We calculate the maximum atomic spin moment and distance to the site's neighbours of 14 point defects in crystals that contain yttrium with PBE, using Quantum ESPRESSO, and collect the results below.

| crystal | crystal structure | defect | max. spin moment of an atom (μB) | mean distance to neighbours (Å) |
|---|---|---|---|---|
| Cs2NaYF6 | Fm-3m | 8.33% S | 0.7 | 2.75 |
| La5YO9 | R3 | P-doped, cell of 30 atoms | 0.4 | 2.74 |
| YCrO4 | I4_1/a | La-doped, cell of 24 atoms | 0.8 | 2.49 |
| Y2O3 | Ia-3 | Mg-doped, cell of 40 atoms | 0.1 | 2.24 |
| NaYF4 | R-3m | Ti-doped, cell of 24 atoms | 0.7 | 2.17 |
| YF3 | Pnma | 25% Ti | 0.7 | 2.15 |
| NaYZnN2 | I4mm | Au-doped, cell of 25 atoms | 0.3 | 2.04 |
| La2YAlO6 | R-3 | 16.7% N | 0.6 | 2.03 |
| YTaO4 | P2/c | 12.5% N | 0.5 | 2.00 |
| YGa6InN8 | P-42m | Co-doped, cell of 32 atoms | 2.5 | 1.99 |
| Y2TaNbO8 | C2 | 12.5% N | 0.5 | 1.99 |
| YAlO3 | P3m1 | 16.7% N | 0.6 | 1.86 |
| LuYSi2O7 | C2 | 4.76% N | 0.5 | 1.71 |
| Y2Si3N4O3 | P-42_1m | B-doped, cell of 48 atoms | 0.1 | 1.58 |

We see no clear trend linking the distance to the site's neighbours to the maximum atomic spin moment in these data. Averaged over the 3 crystals that contain nitrogen, the distance to the site's neighbours is 1.87 Å. The other crystals average 2.19 Å.